Mean nearest-neighbour distance and density of states near the Fermi level for a set of crystals that contain tellurium

For 18 crystals that contain tellurium, the table gives the mean nearest-neighbour distance and density of states near the Fermi level as calculated with optB88-vdW. The calculations were run in CP2K.

| crystal | mean nearest-neighbour distance (Å) | DOS within 0.2 eV of the Fermi level (states/eV per atom) |
|---|---|---|
| K2TeBrF6 (Fm-3m) | 2.4408 | 0.42 |
| Rb2TeBrF6 (Fm-3m) | 2.4452 | 0.42 |
| Cs2TeBrF6 (Fm-3m) | 2.4560 | 0.43 |
| Hf2TeSeS2 (P3m1) | 2.6278 | 0.18 |
| ZrNbTe2S2 (P2/m) | 2.6357 | 0.57 |
| TiWTe2Se2 (P3m1) | 2.6480 | 0.29 |
| PdTeSe (P3m1) | 2.6622 | 0.46 |
| ZrMoTeSe3 (P3m1) | 2.6780 | 0.41 |
| Ti3Te5Se (R3) | 2.6927 | 0.50 |
| TaWTe2Se2 (P-6m2) | 2.6962 | 0.53 |
| TeS3 (R-3c) | 2.7144 | 0.58 |
| ReTe2 (P6_3/mmc) | 2.7402 | 0.74 |
| ZrTeSe (P3m1) | 2.7791 | 0.17 |
| MoSnTe4 (P2/m) | 2.8094 | 0.67 |
| Sc2GeSnTe5 (R3m) | 2.9030 | 0.21 |
| HfTe2 (CdI2 type) | 2.9070 | 0.21 |
| In2Te3 (R-3m) | 3.0024 | 0.32 |
| LuTe (WC type) | 3.0662 | 1.04 |

In this table, the mean nearest-neighbour distance and the density of states near the Fermi level are not related in any clear way. Of all the crystals here, LuTe has the highest density of states near the Fermi level (1.04 states/eV per atom), while ZrTeSe has the lowest (0.17 states/eV per atom). With mean nearest-neighbour distances of 2.6278 Å and 2.6357 Å, Hf2TeSeS2 and ZrNbTe2S2 hardly differ in this respect. In density of states near the Fermi level, though, they are clearly apart: 0.18 states/eV per atom for Hf2TeSeS2 and 0.57 states/eV per atom for ZrNbTe2S2.